The following table holds calculated values of the minimum direct gaps for 6 crystals of space group C2/c. The calculations were done with PBE+D3(BJ) in VASP 6.6.1. The crystal structures had been relaxed with PBEsol before these calculations were made. The mean atomic mass in the table was not calculated but follows from the formula of each crystal.

| crystal | minimum direct gap (eV) | mean atomic mass (u) |
|---|---|---|
| SbO2 | 2.3 | 51.25 |
| RbLiF2 | 6.5 | 32.60 |
| Cd2As3I | 1.2 | 96.08 |
| MgGeO3 | 2.8 | 28.99 |
| KAgSiO3 | 1.7 | 37.18 |
| Hg2P3Cl | 1.7 | 88.26 |

The largest minimum direct gap in the table is found for RbLiF2 (6.5 eV), and the smallest for Cd2As3I (1.2 eV). A tendency can be seen for the minimum direct gap to be smaller where the mean atomic mass is higher. An exception is seen with SbO2 and KAgSiO3: SbO2 has the higher mean atomic mass (51.25 u against 37.18 u), yet its minimum direct gap (2.3 eV) is larger than that of KAgSiO3 (1.7 eV).